A table of gap between filled and empty levels, maximum atomic spin moment, distance to the site's neighbours and change in volume per atom for point defects in crystals that contain lithium

In this example, GPAW and PBE were used to calculate the gap between filled and empty levels, maximum atomic spin moment, distance to the site's neighbours and change in volume per atom for 10 point defects in crystals that contain lithium, and the results are collected in the table below.

| crystal | crystal structure | defect | gap between filled and empty levels (eV) | max. spin moment of an atom (μB) | mean distance to neighbours (Å) | change in volume (%) |
|---|---|---|---|---|---|---|
| KNaLi2Se2 | P4mm | Sb-doped, cell of 24 atoms | 0.000 | 0.2 | 2.8537 | 4.136 |
| Li2Se | antifluorite | As-doped, cell of 48 atoms | 0.000 | 0.2 | 2.6240 | 0.164 |
| LiBr | rock salt | 6.25% Mn | 0.000 | 3.6 | 2.7603 | 0.518 |
| LiH | rock salt | 3.7% Ni | 0.000 | 0.7 | 1.8011 | -1.343 |
| NaLi3H4 | Pm-3m | Hg-doped, cell of 64 atoms | 0.028 | 0.3 | 2.2137 | 1.777 |
| LiP5 | Pna2_1 | Ge-doped, cell of 24 atoms | 0.103 | 0.1 | 2.4278 | 1.095 |
| Li4SiGeS6 | Cm | Mg-doped, cell of 36 atoms | 0.169 | 0.2 | 2.4923 | 1.341 |
| BaLi4Se2I2 | P4/mmm | Bi-doped, cell of 36 atoms | 0.400 | 0.2 | 2.7721 | 2.143 |
| LiInS2 | I-42d | 6.25% Sb | 0.486 | 0.3 | 2.8072 | 2.246 |
| Li6NiCl8 | Fm-3m | 16.7% Zn | 0.994 | 0.9 | 2.6783 | 17.593 |

As a general pattern, the change in volume per atom tends to be larger where the gap between filled and empty levels is larger. Some crystals may not follow it. Looking closely, Mg-doped Li4SiGeS6 and Sb-doped KNaLi2Se2 do not fit the pattern. The gap between filled and empty levels is 0.169 eV for Mg-doped Li4SiGeS6 and 0.000 eV for Sb-doped KNaLi2Se2, while the change in volume per atom is 1.341 % for Mg-doped Li4SiGeS6 and 4.136 % for Sb-doped KNaLi2Se2, so the change in volume per atom of Mg-doped Li4SiGeS6 is smaller.